## Formation energy and maximum atomic spin moment of crystals of four elements

The table below lists the formation energy and maximum atomic spin moment of 15 crystals of four elements, as calculated with PBEsol in GPAW. It should be kept in mind that the mean atomic mass is determined by the formula, not by the calculations.

```
crystal      structure  mean atomic mass (u)  formation energy (eV/atom)  max. spin moment of an atom (μB)
Ca2FeTeO6        Fm-3m                    36                      −1.886                               3.6
Ta2FeBiO8           Cm                    63                      −2.174                               3.9
Co3Pd2PtSi3       Amm2                    74                      −0.542                               0.5
Fe4CoCuO8        F-43m                    34                      −1.116                               2.1
MnSnPN            P3m1                    55                       0.060                               1.9
Sr2TiVTe6        P-3m1                   104                      −0.813                               1.1
MnCoBi2O6         P4mm                    63                      −1.230                               3.1
Mn2AlGaGe2        P4mm                    59                      −0.189                               1.7
HfTi2MoO8         Cmm2                    42                      −2.844                               1.3
ZrCuWO6         P4_2nm                    48                      −2.182                               0.6
MnIn2AgSe4       I-42m                    89                      −0.308                               3.8
FeCo2Ni2W3        Cmm2                   105                       0.024                               1.9
MnIn2PbTe4       I-42m                   125                      −0.089                               3.9
GaIn2FeS6        P-6m2                    55                      −0.464                               2.0
CsRbCuBr4        I-4m2                    86                      −1.182                               0.4
```

A mean maximum atomic spin moment of 3.2 μB is found for the 3 crystals that contain indium, as against 1.8 μB for the rest of the table. The maximum atomic spin moment and the formation energy show no discernible correlation here.